Calculations with HSE06@PBE in GPAW 26.7.0 give the band gaps of the 13 crystals that contain aluminium listed here. All structures used here had previously been relaxed with r2SCAN. Unlike the other columns, the mean atomic mass is not calculated but taken from the formula of each crystal.

```json
[
  {"crystal": "LaLuAl2O6", "structure": "Pm", "mean atomic mass (u)": 46, "band gap (eV)": 3.85},
  {"crystal": "AlGaSbAs", "structure": "R3m", "mean atomic mass (u)": 73, "band gap (eV)": 0.99},
  {"crystal": "AlIn2As3", "structure": "P3m1", "mean atomic mass (u)": 80, "band gap (eV)": 0.87},
  {"crystal": "AlInCd2O5", "structure": "P6_3/mmc", "mean atomic mass (u)": 50, "band gap (eV)": 1.76},
  {"crystal": "Al2GaSb2As", "structure": "Imm2", "mean atomic mass (u)": 74, "band gap (eV)": 1.15},
  {"crystal": "BaAl2SnO6", "structure": "R32", "mean atomic mass (u)": 41, "band gap (eV)": 1.81},
  {"crystal": "AlGaIn3As3P2", "structure": "Cm", "mean atomic mass (u)": 73, "band gap (eV)": 1.10},
  {"crystal": "InAlSb2", "structure": "P3m1", "mean atomic mass (u)": 96, "band gap (eV)": 0.99},
  {"crystal": "LaAl4Bi3O12", "structure": "Im-3m", "mean atomic mass (u)": 53, "band gap (eV)": 3.94},
  {"crystal": "Al2TeS2", "structure": "I4_1md", "mean atomic mass (u)": 49, "band gap (eV)": 3.53},
  {"crystal": "Zr2NbAlO8", "structure": "I-4", "mean atomic mass (u)": 36, "band gap (eV)": 4.96},
  {"crystal": "Al2Cl3F3", "structure": "Fmmm", "mean atomic mass (u)": 27, "band gap (eV)": 3.78},
  {"crystal": "LaYAl2O6", "structure": "I-42m", "mean atomic mass (u)": 38, "band gap (eV)": 5.42}
]
```

The band gap and the mean atomic mass broadly move in opposite directions: where the band gap is larger, the mean atomic mass is mostly lower. One counterexample is LaAl4Bi3O12, whose band gap of 3.94 eV is larger than that of BaAl2SnO6 (1.81 eV), although its mean atomic mass, 53 u, is higher than the 41 u of BaAl2SnO6. LaYAl2O6 is another exception: it has the larger band gap (5.42 eV against 3.78 eV for Al2Cl3F3), yet its mean atomic mass is higher, at 38 u compared with 27 u.